For each of 11 crystals of space group Immm the table gives formation energy, band gap, density and mean nearest-neighbour distance from r2SCAN+D3(BJ) calculations run in the unnamed plane-wave code.

| crystal | formation energy (eV/atom) | band gap (eV) | density (g/cm³) | mean nearest-neighbour distance (Å) |
|---|---|---|---|---|
| Mg3RuC4 | 0.092 | 0.0 | 4.2 | 1.804 |
| Li9Bi2Sb | −0.692 | 0.9 | 4.7 | 2.820 |
| Ti3SnO8 | −2.958 | 2.2 | 5.0 | 1.958 |
| HfTi3O8 | −3.437 | 2.4 | 5.7 | 1.958 |
| TiSn3O8 | −2.254 | 2.5 | 6.3 | 1.998 |
| Ba3SrO8 | −2.131 | 2.9 | 5.5 | 1.870 |
| Hf3TiO8 | −3.660 | 3.0 | 8.2 | 2.011 |
| Zr3SnO8 | −3.244 | 3.3 | 5.7 | 2.076 |
| BaSr3O8 | −2.132 | 3.3 | 5.1 | 1.854 |
| Si3SnO8 | −2.558 | 4.7 | 5.2 | 1.795 |
| KNa2Cl3 | −2.181 | 5.8 | 2.2 | 2.804 |

The formation energy ranges from −3.660 eV/atom for Hf3TiO8 to 0.092 eV/atom for Mg3RuC4. Crystals with a higher formation energy tend to have a lower density. The tendency fails for Ba3SrO8 compared with Ti3SnO8. Its formation energy is higher (−2.131 eV/atom against −2.958 eV/atom), but its density is higher (5.5 g/cm³ against 5.0 g/cm³). Crystals that contain oxygen (8 in the table) average −2.797 eV/atom in formation energy, while the others average −0.927 eV/atom.